### Density of states near the Fermi level and Fermi velocity of crystals that contain tellurium

Here you will find calculated values of the density of states near the Fermi level and Fermi velocity for 6 crystals that contain tellurium. The calculations were done with r2SCAN in VASP. All crystal structures in this set come from an earlier relaxation with r2SCAN+D3(BJ). The mean atomic mass needs no calculation. It is given by the formula of each crystal.

```
crystal,structure,DOS within 0.2 eV of the Fermi level (states/eV per atom),mean atomic mass (u),mean Fermi velocity (×10⁵ m/s)
PtTe,R-3m,0.44,161,8.42
IrTe2,CdI2 type,0.55,149,5.99
HfTe2,CdI2 type,0.16,145,3.67
SnTe2,CdI2 type,0.51,125,8.20
ZrTe2,CdI2 type,0.22,115,3.94
TiTe2,CdI2 type,0.42,101,4.05
```

The Fermi velocity and the density of states near the Fermi level tend to go together in this table: a higher Fermi velocity usually comes with a higher density of states near the Fermi level. PtTe and IrTe2 go against this tendency. The Fermi velocity of PtTe (8.42 ×10⁵ m/s) is higher than that of IrTe2 (5.99 ×10⁵ m/s), yet its density of states near the Fermi level (0.44 states/eV per atom) is lower than the density of states near the Fermi level of IrTe2 (0.55 states/eV per atom). The Fermi velocity ranges from 3.67 ×10⁵ m/s for HfTe2 to 8.42 ×10⁵ m/s for PtTe.